Crystals of space group P3m1 that contain arsenic: band gap and lattice parameter a

For 10 crystals of space group P3m1 that contain arsenic, the band gap and lattice parameter a were calculated in GPAW 26.7.0 with r2SCAN+D3(BJ). The results are tabulated here. The column of mean atomic mass comes from the chemical formula alone.

| crystal | band gap (eV) | a (Å) | mean atomic mass (u) |
|---|---|---|---|
| Al4AsP3 | 2.0 | 3.887 | 34.5 |
| Al3As2P | 1.7 | 3.953 | 43.6 |
| Ga3As2P | 1.4 | 3.950 | 65.0 |
| Al3BAs2P2 | 1.0 | 3.763 | 37.9 |
| GaB2As2P | 0.8 | 3.526 | 45.4 |
| AlIn2As3 | 0.8 | 4.193 | 80.2 |
| CuAsPCl | 0.5 | 3.548 | 51.2 |
| AlGaInAs3 | 0.5 | 4.082 | 72.7 |
| MgSiAs2 | 0.0 | 4.013 | 50.6 |
| In3SbAs2 | 0.0 | 4.398 | 102.7 |

A higher mean atomic mass mostly goes with a larger lattice parameter a in this table. One case against the trend: for GaB2As2P the mean atomic mass is 45.4 u and the lattice parameter a is 3.526 Å, for Al4AsP3 the mean atomic mass is 34.5 u and the lattice parameter a is 3.887 Å. The higher mean atomic mass here comes with the smaller lattice parameter a.

Range of the lattice parameter a: from 3.526 Å for GaB2As2P to 4.398 Å for In3SbAs2. The mean lattice parameter a is 4.224 Å among the 3 crystals that contain indium and 3.806 Å among the others.